## Calculated Debye temperature and bulk modulus of crystals of space group I4mm

For 12 crystals of space group I4mm, we report the Debye temperature and bulk modulus as obtained from calculations with MACE-MPA-0, run in MACE. Unlike the other columns, the mean atomic mass is not calculated in these runs. It is derived from the formula alone.

```
crystal     elastic Debye temperature (K)  mean atomic mass (u)  bulk modulus (GPa)
ZrHfMoN3                            491.3                  67.9               289.0
YZnPt                               173.7                 116.5                92.3
BaCa3Sb2O                           258.9                  73.9                40.0
TiCu2AgMo                           291.5                  75.8               133.2
BaNi2AsP                            280.3                  72.1                71.6
CoNiCu                              440.7                  60.4               171.5
Ca4SnAs                             273.9                  59.0                35.5
BaPdSiGe2                           263.4                  83.4                65.2
CoPdPt                              344.1                 120.1               208.7
GdAl3Ni                             381.9                  59.4                84.1
CoNiRuSi6                           383.8                  43.0               173.5
Zr2Ta3C2N3                          462.8                  79.1               311.3
```

Of all entries, Zr2Ta3C2N3 has the highest bulk modulus, at 311.3 GPa, while Ca4SnAs has the lowest bulk modulus, at 35.5 GPa. Across the table, crystals with a higher bulk modulus tend to have a higher Debye temperature as well, although the trend is not strict. Set against Ca4SnAs, YZnPt breaks the pattern: with 92.3 GPa its bulk modulus is higher than the 35.5 GPa of Ca4SnAs, but with 173.7 K its Debye temperature is lower than the 273.9 K of Ca4SnAs.